## Calculated static permittivity, birefringence and density of crystals of space group P4/nmm

The table below lists the static permittivity, birefringence and density I have calculated so far for 6 crystals of space group P4/nmm, using PBEsol in the unnamed code.

```
crystal  static relative permittivity  birefringence, extraordinary less ordinary index  density (g/cm³)
PbClF                            38.9                                            -0.136              7.3
YClO                             16.8                                            -0.063              4.7
AcBrO                            13.5                                            -0.029              7.9
AcClO                            13.7                                            -0.031              7.4
KLiSe                             8.4                                            -0.052              2.9
LaClO                            15.6                                            -0.051              5.6
```

- I find the highest birefringence for AcBrO, at -0.029, and the lowest birefringence for PbClF, at -0.136.
- I see a general tendency for a higher static permittivity to go with a lower birefringence.
- I note an exception in AcClO compared with KLiSe: its static permittivity is higher (13.7 versus 8.4), while its birefringence is higher (-0.031 versus -0.052).